Effective electron mass, minimum direct gap and effective hole mass across crystals that contain boron

Calculated effective electron mass, minimum direct gap and effective hole mass for 7 crystals that contain boron. Method: GLLB-SC. Code: GPAW 26.7.0. Geometry came from an earlier relaxation with rev-vdW-DF2, not with the method used here. Mean atomic mass here is a formula value, not an output of the runs.

| crystal | mean atomic mass (u) | electron mass (mₑ) | minimum direct gap (eV) | hole mass (mₑ) |
|---|---|---|---|---|
| BN (Fmm2) | 12 | 0.52 | 7.234 | 1.010 |
| AlBN2 (Amm2) | 16 | 0.46 | 5.454 | 1.460 |
| Al2B3PN4 (Cm) | 17 | 0.73 | 1.617 | 0.416 |
| ScB2N3 (Fmm2) | 18 | 0.58 | 3.746 | 1.655 |
| B6SbN5 (R32) | 21 | 0.90 | 1.933 | 0.386 |
| GaB3P2N2 (P3m1) | 24 | 0.05 | 0.327 | 0.120 |
| BAs (P-6m2) | 43 | 0.36 | 1.158 | 0.322 |

As mean atomic mass goes up, minimum direct gap mostly goes down. A few rows do not fit. ScB2N3 and Al2B3PN4 go against this. Mean atomic mass: 18 u for ScB2N3, 17 u for Al2B3PN4. Minimum direct gap: 3.746 eV for ScB2N3, 1.617 eV for Al2B3PN4. So ScB2N3 has the higher mean atomic mass but the larger minimum direct gap. Largest value of minimum direct gap is for BN (7.234 eV). Smallest is for GaB3P2N2 (0.327 eV).